Crystals of space group Ccce compared by density, lattice parameter a and lattice parameter b

Using MACE at the MACE-MPA-0 level, we have calculated the density, lattice parameter a and lattice parameter b of 9 crystals of space group Ccce, and the table below sets them side by side. Unlike the other columns, the mean atomic mass is not calculated but simply read off from the formula.

```
crystal	mean atomic mass (u)	density (g/cm³)	a (Å)	b (Å)
Al4Cu	34.3	3.348	5.5973	10.661
Al4Pt	60.6	5.590	5.5430	11.499
CuSb4	110.1	7.162	6.4067	12.316
In4Pd	113.1	7.670	6.3642	12.078
Ag4Bi	128.1	9.605	5.7999	15.269
IrSn4	133.4	9.383	6.4301	11.514
AuSn4	134.4	8.514	6.6492	12.079
PdPb4	187.0	10.866	6.8968	12.244
PtPb4	204.8	11.880	6.8212	12.433
```

- In the table, PdPb4 has the largest lattice parameter a and Al4Pt the smallest, with values of 6.8968 Å and 5.5430 Å respectively.
- The table suggests that the lattice parameter a generally follows the mean atomic mass: crystals whose mean atomic mass is higher mostly have a lattice parameter a that is larger too.
- Looking closely, Ag4Bi and CuSb4 do not fit the pattern. The mean atomic mass is 128.1 u for Ag4Bi and 110.1 u for CuSb4, while the lattice parameter a is 5.7999 Å for Ag4Bi and 6.4067 Å for CuSb4, so the lattice parameter a of Ag4Bi is smaller.